This table holds the minimum optical phonon frequency, density and volume per atom for 7 crystals of space group P4/mmm. None of it is measured: the numbers were computed with PET-OMat-S, using UPET 0.3.1.

| crystal | min. optical phonon at Γ (cm⁻¹) | density (g/cm³) | volume per atom (Å³) |
|---|---|---|---|
| Mn2PdPt | 108 | 11.3 | 15.176 |
| TiRh2W | 104 | 12.2 | 14.913 |
| Ti2TaRu4Mo | 92 | 10.7 | 15.087 |
| Co2SiGe | 81 | 7.8 | 11.656 |
| MgPbS2 | -93 | 5.3 | 23.164 |
| Co2Cu | -125 | 7.4 | 13.652 |
| ScTaPb2O6 | -144 | 8.9 | 13.773 |

The highest minimum optical phonon frequency belongs to Mn2PdPt, with 108 cm⁻¹, and the lowest minimum optical phonon frequency to ScTaPb2O6, with -144 cm⁻¹. On the whole, the density goes up as the minimum optical phonon frequency goes up. Expect some exceptions. Take MgPbS2 (minimum optical phonon frequency -93 cm⁻¹, density 5.3 g/cm³) and ScTaPb2O6 (minimum optical phonon frequency -144 cm⁻¹, density 8.9 g/cm³). The first has the higher minimum optical phonon frequency, but its density is lower, which goes against the trend. Phonon frequencies below zero in this table are imaginary frequencies. They mean the structure is not stable in this form, so do not treat it as a finished result.